Calculated Young's modulus, bulk modulus, Poisson's ratio and density of states near the Fermi level of crystals that contain palladium

Every value in the table below is a calculated one: GPAW 26.7.0 was used with PBEsol to obtain the Young's modulus, bulk modulus, Poisson's ratio and density of states near the Fermi level of 6 crystals that contain palladium.

```
crystal           Young's modulus (GPa)  bulk modulus (GPa)  Poisson's ratio  DOS within 0.2 eV of the Fermi level (states/eV per atom)
LiPd (CsCl type)                   81.2               84.35            0.340                                                       0.34
CdPdO2 (P4/mmm)                    82.2              149.37            0.408                                                       0.45
MgPd (R-3m)                        82.5              100.17            0.363                                                       0.38
PdSi (CsCl type)                   85.1              175.77            0.419                                                       0.34
SrPd2O6 (P-31m)                    87.3               96.70            0.349                                                       1.11
LiPd7 (Fm-3m)                     162.8              182.01            0.351                                                       1.47
```

Crystals with a higher density of states near the Fermi level tend to have a higher Young's modulus as well, although the trend is not strict. Not every pair follows this pattern. Compare CdPdO2 and PdSi: CdPdO2 has the higher density of states near the Fermi level, 0.45 states/eV per atom to 0.34 states/eV per atom, and still its Young's modulus, 82.2 GPa, is lower than the 85.1 GPa of PdSi.